## Crystals of space group C2/m, with density and formation energy

For each of 19 crystals of space group C2/m, density and formation energy are given. These were obtained with PBE, run in VASP 6.6.1.

```
crystal,density (g/cm³),formation energy (eV/atom)
Al5In,3.76,0.11
AgPTe3,5.84,0.09
NbCr3C4,6.54,-0.04
TiTaMo2,10.61,-0.07
Sb8Te3Se3,6.05,-0.13
TiNbAl6,3.94,-0.42
GePb5Se2S4,7.18,-0.47
Ta4VC5,12.74,-0.60
TaNb2C3,9.91,-0.63
Mg3Zn2Pb3S8,5.25,-0.81
MnCdO2,6.70,-1.15
Sc4GaInN6,5.39,-1.18
Zr4Hf2C3N3,8.89,-1.40
YScAlN3,4.82,-1.44
Li3Ni2SbO6,5.12,-1.46
Sc10GaInN12,4.81,-1.54
Na2CrInO4,4.89,-1.74
TaNO,8.49,-1.92
Y4AsClO4,4.81,-2.97
```

In this table, the formation energy does not follow the density in any clear way.